Results for crystals that contain nitrogen: density and mean nearest-neighbour distance

The table lists the density and mean nearest-neighbour distance of 13 crystals that contain nitrogen, which I calculated with revPBE in GPAW 26.7.0.

| crystal | structure | density (g/cm³) | mean nearest-neighbour distance (Å) |
|---|---|---|---|
| Hf4CN3 | Pm-3m | 13.2 | 2.297 |
| ScInN2 | R-3m | 6.3 | 2.294 |
| Sc2AlInN4 | Cmmm | 5.3 | 2.193 |
| InAlN2 | R-3m | 6.5 | 2.169 |
| ScAlN2 | R-3m | 4.1 | 2.139 |
| GaInN2 | Pmn2_1 | 6.2 | 2.042 |
| InAlN2 | R3m | 5.2 | 1.978 |
| Ga3AlN4 | P3m1 | 5.1 | 1.965 |
| Al2GaN3 | I-4m2 | 4.0 | 1.932 |
| GaAl3N4 | Pm | 3.8 | 1.923 |
| Si3Ge3N8 | R-3m | 5.2 | 1.862 |
| ZnSiN2 | R3m | 4.6 | 1.802 |
| AlBPN | P3m1 | 2.9 | 1.785 |

Crystals with a higher density mostly have a larger mean nearest-neighbour distance as well. This does not hold for Si3Ge3N8 and ScAlN2. With 5.2 g/cm³ against 4.1 g/cm³, Si3Ge3N8 has the higher density, yet its mean nearest-neighbour distance is smaller: 1.862 Å against 2.139 Å. ZnSiN2 likewise does not follow the tendency when compared with Al2GaN3. Its density is higher (4.6 g/cm³ versus 4.0 g/cm³), but its mean nearest-neighbour distance is smaller (1.802 Å versus 1.932 Å). The highest density I found is that of Hf4CN3 (13.2 g/cm³). The lowest density is that of AlBPN (2.9 g/cm³). Split by whether they contain aluminium, the crystals give mean densities of 4.6 g/cm³ (the 8 that do) and 7.1 g/cm³ (the rest).